Values of band gap and volume per atom were computed with r2SCAN in the unnamed plane-wave code for 13 crystals of space group C2/c. They are listed below. Values of the mean atomic mass follow from the composition and were not obtained from the calculations.

| crystal | band gap (eV) | mean atomic mass (u) | volume per atom (Å³) |
|---|---|---|---|
| K2CO3 | 4.612 | 23.0 | 15.50 |
| V2O5 | 1.638 | 26.0 | 10.20 |
| ScAlGaN3 | 2.410 | 30.6 | 9.75 |
| Sc3InN4 | 1.445 | 38.2 | 11.69 |
| TiNb2N3 | 0.000 | 45.9 | 10.35 |
| Sr3Si2P4 | 1.213 | 49.2 | 25.14 |
| LaNbS4 | 0.787 | 60.0 | 23.63 |
| ScBiS2 | 0.000 | 79.5 | 24.75 |
| Ge3TeSe2 | 0.247 | 83.9 | 23.86 |
| Cu6Sn5 | 0.000 | 88.6 | 17.67 |
| Sn3TeSe2 | 0.000 | 106.9 | 28.91 |
| Pb3TeSe2 | 0.774 | 151.2 | 31.26 |
| AgAuPt | 0.000 | 166.6 | 16.58 |

Of all crystals in the table, Pb3TeSe2 has the largest volume per atom, at 31.26 Å³. ScAlGaN3 has the smallest, at 9.75 Å³. For most crystals in the table, a larger volume per atom corresponds to a higher mean atomic mass. Sr3Si2P4 has a larger volume per atom than AgAuPt (25.14 Å³ against 16.58 Å³), but its mean atomic mass is lower (49.2 u against 166.6 u). Of the crystals in the table, 3 contain selenium. Their mean volume per atom is 28.01 Å³, while that of the others is 16.53 Å³.